For 16 films that contain oxygen, the table gives mean nearest-neighbour distance and surface energy as calculated with PET-MAD-S 1.6+D3(BJ) in UPET.

```
crystal          crystal structure    film  mean nearest-neighbour distance (Å)  surface energy (J/m²)
BaMgC2O6(11-20)               R-3m   5.1 Å                                 1.49                   1.01
KClO4(001)                    Pnma  10.9 Å                                 1.67                   0.24
MgSiO3(10-11)                  R-3   3.9 Å                                 1.73                   1.93
LaVO4(100)                I4_1/amd   7.5 Å                                 1.82                   0.66
TiO2(100)                     Pbcn   6.9 Å                                 1.83                   1.71
NbAlO4(100)                   C2/m   5.8 Å                                 1.84                   0.90
NbVBi2O8(100)                I-4m2   7.4 Å                                 1.85                   0.50
HfGeO4(100)                  I-4m2   3.9 Å                                 1.86                   1.03
ZrTiO4(100)                  I-4m2   5.9 Å                                 1.89                   1.08
AlInO3(10-10)             P6_3/mmc   8.5 Å                                 1.90                   1.35
Ba2MgSO6(110)                Fm-3m   5.5 Å                                 1.91                   1.45
MgCd2O3(11-20)                P3m1   5.2 Å                                 2.01                   1.19
ZrO2(100)                   Pca2_1  10.6 Å                                 2.03                   1.72
ScInCdO4(11-20)                R3m   3.4 Å                                 2.04                   1.11
Mg2CdO3(100)                  C2/m  19.8 Å                                 2.11                   0.95
Bi2SeO2(101)                I4/mmm   7.4 Å                                 2.31                   0.66
```

Here the mean nearest-neighbour distance says little about the surface energy. The highest surface energy in the table belongs to MgSiO3(10-11), 1.93 J/m², the lowest to KClO4(001), 0.24 J/m².